# Computed volume per atom, degree of spin polarisation near the Fermi level and density for crystals that contain iron

For 9 crystals that contain iron, the volume per atom, degree of spin polarisation near the Fermi level and density were computed with PBE in the unnamed plane-wave code, and the results appear in the table.

<table>
<tr><th>crystal</th><th>structure</th><th>volume per atom (Å³)</th><th>degree of spin polarisation (%)</th><th>density (g/cm³)</th></tr>
<tr><td>FeCoPt2</td><td>P4/mmm</td><td>13.778</td><td>47.5</td><td>15.21</td></tr>
<tr><td>MnFe2Co2NiPdPt</td><td>R3m</td><td>12.991</td><td>67.8</td><td>10.30</td></tr>
<tr><td>FeMo</td><td>CsCl type</td><td>13.613</td><td>48.8</td><td>9.26</td></tr>
<tr><td>Fe5Co3Ni2</td><td>Cmmm</td><td>11.498</td><td>72.4</td><td>8.28</td></tr>
<tr><td>Fe4C</td><td>Pm-3m</td><td>10.632</td><td>82.2</td><td>7.35</td></tr>
<tr><td>AlGaFe2</td><td>P4/mmm</td><td>11.997</td><td>76.4</td><td>7.21</td></tr>
<tr><td>RbBaFe4As4</td><td>Cmmm</td><td>20.119</td><td>63.9</td><td>6.16</td></tr>
<tr><td>FeO</td><td>rock salt</td><td>9.999</td><td>99.9</td><td>5.97</td></tr>
<tr><td>FeO</td><td>P4_2/mmc</td><td>10.156</td><td>72.9</td><td>5.87</td></tr>
</table>

Where the degree of spin polarisation near the Fermi level was higher, the volume per atom was usually smaller. The tendency did not hold for Fe4C and FeO (P4_2/mmc). Although Fe4C had the higher degree of spin polarisation near the Fermi level, 82.2 % against 72.9 %, its volume per atom was larger (10.632 Å³ against 10.156 Å³). The highest degree of spin polarisation near the Fermi level belonged to FeO (rock salt) (99.9 %), the lowest to FeCoPt2 (47.5 %). Because PBE usually overestimates volumes slightly, the densities it gives are usually a little low.